# Table of band gap, electron affinity and ionisation energy for films with (11-20) faces

The following data cover 9 films with (11-20) faces. For each, the table gives the band gap, electron affinity and ionisation energy, calculated with PBEsol in GPAW 26.7.0.

```
crystal	crystal structure	film	band gap (eV)	electron affinity (eV)	ionisation energy (eV)
SiGe5C2(11-20)	P3m1	7.2 Å	0.33	4.36	4.7
ZnHgSeS(11-20)	R3m	16.3 Å	0.79	4.83	5.6
Mg3HgTe3S(11-20)	P3m1	11.1 Å	1.50	3.86	5.4
LuCuS2(11-20)	P3m1	7.6 Å	1.68	3.06	4.7
Mg3Te2S(11-20)	P-3m1	4.0 Å	1.70	3.41	5.1
ScInO3(11-20)	R3m	6.8 Å	2.36	3.80	6.2
SiC(11-20)	wurtzite	10.8 Å, H-capped	2.63	2.40	5.0
Li2S(11-20)	P6_3/mmc	7.8 Å	3.27	1.77	5.0
BN(11-20)	wurtzite	10.2 Å	3.98	2.66	6.6
```

- The band gap and the electron affinity tend to run in opposite directions here. Where the band gap is larger, the electron affinity is mostly smaller.
- Compare ScInO3(11-20) with LuCuS2(11-20): the band gap of ScInO3(11-20) is larger (2.36 eV against 1.68 eV), while its electron affinity is larger (3.80 eV against 3.06 eV). This runs against the tendency.
- Of the crystals listed, ZnHgSeS(11-20) has the largest electron affinity, at 4.83 eV, and Li2S(11-20) has the smallest electron affinity, at 1.77 eV.